Below are the band gap and effective hole mass of 16 crystals that contain aluminium. They come from LDA calculations in VASP 6.6.1. The crystal structures were relaxed with PBE beforehand. Mean atomic masses are taken from the formula alone.

```
crystal	mean atomic mass (u)	band gap (eV)	hole mass (mₑ)
Al2Ga2InAs5 (Cm)	68	0.36	0.072
Al2CuAgSe4 (Pc)	68	0.70	0.324
Al3GaIn2P6 (P3m1)	47	0.97	0.294
AlGa4P5 (I-4m2)	46	1.47	0.215
AlGa3In2N6 (C2/m)	46	0.51	0.592
Al3As2P (C222)	44	1.23	0.251
Al2AsP (Cm)	40	1.39	0.278
Al2AsP (R3m)	40	1.30	0.265
Sc2AlInN4 (I-4m2)	36	1.35	0.682
Al3GaS6 (R3)	34	1.71	0.662
ScAlP2 (P3m1)	33	1.51	2.276
MgAlInO4 (R3m)	33	2.38	2.574
Sc3AlGaN5 (R3m)	30	0.62	0.653
ScAlSi2O7 (C2)	22	4.45	2.557
AlN (wurtzite)	20	4.05	0.660
Al2SiO5 (Pnma)	20	4.80	2.422
```

Crystals with a larger band gap tend to have a lower mean atomic mass. AlGa4P5 and Sc3AlGaN5 go against this trend. The band gap of AlGa4P5 is larger (1.47 eV against 0.62 eV). Yet its mean atomic mass is higher: 46 u against 30 u. On average, the band gap is 3.88 eV for the 3 crystals that contain oxygen. For the rest, it is 1.32 eV.